## The calculated maximum zone-centre phonon frequency without LO shift and band gap of a set of crystals of space group P-43m that contain nitrogen

For each of 7 crystals of space group P-43m that contain nitrogen, the table gives the maximum zone-centre phonon frequency without LO shift and band gap, computed with r2SCAN using the unnamed code.

```
crystal,"max. phonon at Γ, no LO shift (cm⁻¹)",band gap (eV)
GaIn3N4,611.8,0.28
CuBC4N4,2314.4,3.46
ScIn3N4,617.6,1.43
AlIn3N4,646.8,0.84
B4PN3,1190.8,2.11
GaSb3N4,458.2,0.00
In4PN3,499.9,0.00
```

On the whole, crystals with a higher maximum zone-centre phonon frequency without LO shift also have a larger band gap, though the rule is not strict. The comparison of AlIn3N4 with ScIn3N4 goes against the trend. With 646.8 cm⁻¹ to 617.6 cm⁻¹, AlIn3N4 has the higher maximum zone-centre phonon frequency without LO shift, but with 0.84 eV to 1.43 eV, its band gap is the smaller of the two.

The maximum zone-centre phonon frequency without LO shift spans the range from 458.2 cm⁻¹ for GaSb3N4 to 2314.4 cm⁻¹ for CuBC4N4. Those 4 crystals that contain indium come out at 594.0 cm⁻¹ for the mean maximum zone-centre phonon frequency without LO shift, and the remaining crystals at 1321.1 cm⁻¹.